The table lists the mean nearest-neighbour distance and effective electron mass of 14 crystals that contain lithium. All values were calculated with PBEsol in the unnamed code.

```
crystal               mean nearest-neighbour distance (Å)  electron mass (mₑ)
KLiTa2O6 (R3)                                        2.01                 0.9
NaLi4F5 (I4/mmm)                                     1.97                 0.8
LiWBiO6 (Imma)                                       2.01                 0.8
Li2BiPO6 (R3)                                        1.83                 0.5
Li12Ga4SO11 (Amm2)                                   1.91                 0.5
Li2PbO2 (P2_12_12_1)                                 1.97                 0.5
Na3LiH8N4 (C2)                                       1.36                 0.5
K5Li3O4 (P-43m)                                      2.53                 0.4
Li5BrCl4 (I4/mmm)                                    2.51                 0.4
LiTa2AgS6 (R3)                                       2.37                 0.4
LiAlTe2 (I-42d)                                      2.65                 0.4
Na4Li2CdBr8 (I4/mmm)                                 2.84                 0.4
BaLi2GeSe4 (I-42m)                                   2.54                 0.4
BaLiP (P-62m)                                        2.99                 0.4
```

The mean nearest-neighbour distance is largest for BaLiP, at 2.99 Å, and smallest for Na3LiH8N4, at 1.36 Å. Effective electron mass and mean nearest-neighbour distance mostly run in opposite directions. A larger effective electron mass usually comes with a smaller mean nearest-neighbour distance. KLiTa2O6 and Li2BiPO6 go against this trend. The effective electron mass of KLiTa2O6 is larger (0.9 mₑ against 0.5 mₑ). Yet its mean nearest-neighbour distance is larger: 2.01 Å against 1.83 Å. Another exception involves NaLi4F5 and Na3LiH8N4. NaLi4F5 has the larger effective electron mass, with 0.8 mₑ compared with 0.5 mₑ for Na3LiH8N4. Even so, its mean nearest-neighbour distance of 1.97 Å is larger than the 1.36 Å of Na3LiH8N4.

Whether every crystal here can be made is not settled by these calculations. Some are hypothetical.